**Table of defect formation energy and density of states near the Fermi level: tantalum interstitials**

Listed below are defect formation energy and density of states near the Fermi level of 9 tantalum interstitials. All values were calculated with PBEsol using VASP.

| crystal | crystal structure | defect | defect formation energy (eV) | DOS within 0.4 eV of the Fermi level (states/eV per atom) |
|---|---|---|---|---|
| TaSnS2 | P6_3/mmc | Ta interstitial, cell of 33 atoms | 1.211 | 0.28 |
| TaNbSi2C4 | P3m1 | Ta interstitial, cell of 33 atoms | 1.470 | 0.30 |
| TaSi5Ge6 | P-4m2 | Ta interstitial, cell of 25 atoms | -0.567 | 0.37 |
| Ta4GaSe8 | F-43m | Ta interstitial, cell of 27 atoms | 2.106 | 0.37 |
| TaNbC2 | P-6m2 | Ta interstitial, cell of 33 atoms | 4.677 | 0.39 |
| TaC | P6_3mc | Ta interstitial, cell of 33 atoms | 2.760 | 0.40 |
| Hf3Ti4TaSi8 | Pm | Ta interstitial, cell of 33 atoms | 5.084 | 0.42 |
| TaNbS2F4 | P4/mmm | Ta interstitial, cell of 33 atoms | 1.543 | 0.48 |
| Ta | bcc | Ta interstitial, cell of 33 atoms | 7.066 | 1.02 |

A higher defect formation energy tends to go with a higher density of states near the Fermi level, though not without exceptions. The tendency fails for the Ta interstitial in TaNbC2 and the Ta interstitial in TaNbS2F4: defect formation energy 4.677 eV against 1.543 eV, density of states near the Fermi level 0.39 states/eV per atom against 0.48 states/eV per atom. The crystal with the higher defect formation energy, the Ta interstitial in TaNbC2, has the lower density of states near the Fermi level. The defect formation energy is highest for the Ta interstitial in Ta and lowest for the Ta interstitial in TaSi5Ge6. The defects are neutral, and their energies are for atoms exchanged with the pure elements.